Computed Fermi velocities for crystals with the rock-salt structure

In FLEUR, with WC, the Fermi velocities were calculated for 9 crystals with the rock-salt structure, and the table reports the results. All calculations start from structures previously relaxed with PBE. From the formula alone follows the mean atomic mass, which is therefore not a calculated quantity.

| crystal | mean atomic mass (u) | mean Fermi velocity (×10⁵ m/s) |
|---|---|---|
| YS | 60 | 8.69 |
| LaS | 85 | 6.91 |
| InSe | 97 | 8.25 |
| NiH | 30 | 4.09 |
| YBi | 149 | 6.96 |
| ZrC | 52 | 5.35 |
| InTe | 121 | 9.30 |
| CoH | 30 | 3.47 |
| TiAs | 61 | 4.25 |

Crystals with a higher mean atomic mass mostly have a higher Fermi velocity as well. With a mean atomic mass of 85 u, LaS exceeds YS (60 u) in this respect, yet the Fermi velocity of LaS, 6.91 ×10⁵ m/s, is lower than that of YS, 8.69 ×10⁵ m/s.

Among these crystals, InTe has the highest Fermi velocity, at 9.30 ×10⁵ m/s, while CoH has the lowest, at 3.47 ×10⁵ m/s. Consider YS and TiAs: the mean atomic masses are nearly equal, 60 u and 61 u, but the Fermi velocities are 8.69 ×10⁵ m/s and 4.25 ×10⁵ m/s.